### Elastic constant C33 and formation energy for a set of crystals of space group P-6m2

The table lists the elastic constant C33 and formation energy of 16 crystals of space group P-6m2, calculated with MACE-MPA-0 in MACE.

```
crystal     C33 (GPa)  formation energy (eV/atom)
Al3WN4          606.1                       −0.81
HfNb3N4         544.7                       −1.28
NbRu6Mo         529.8                       −0.10
ZrHfCN          474.7                       −1.27
Co3Pd           354.9                        0.08
CdAu2Ru2Ge      274.9                        0.27
NdAuIrSi3       250.4                       −0.42
Cu6AgPt         227.3                       −0.03
VMnFe4          226.6                        0.00
La2GaInNi8      225.6                       −0.33
Fe3Mo3Sn2       213.3                        0.17
Fe4Sb2TeSe      137.5                        0.03
La2FeP2Se       102.0                       −0.74
KZn4AsO3         80.6                       −1.06
Zn4Bi3Sb         67.2                        0.09
ZnBeS2           53.7                       −0.64
```

- With 606.1 GPa, the elastic constant C33 of Al3WN4 is the highest in the set. With 53.7 GPa, that of ZnBeS2 is the lowest.
- Within this table, the formation energy cannot be inferred from the elastic constant C33. The two show no clear trend.
- For the 3 crystals that contain nitrogen, the mean elastic constant C33 is 541.8 GPa. For the remaining crystals it is 211.1 GPa.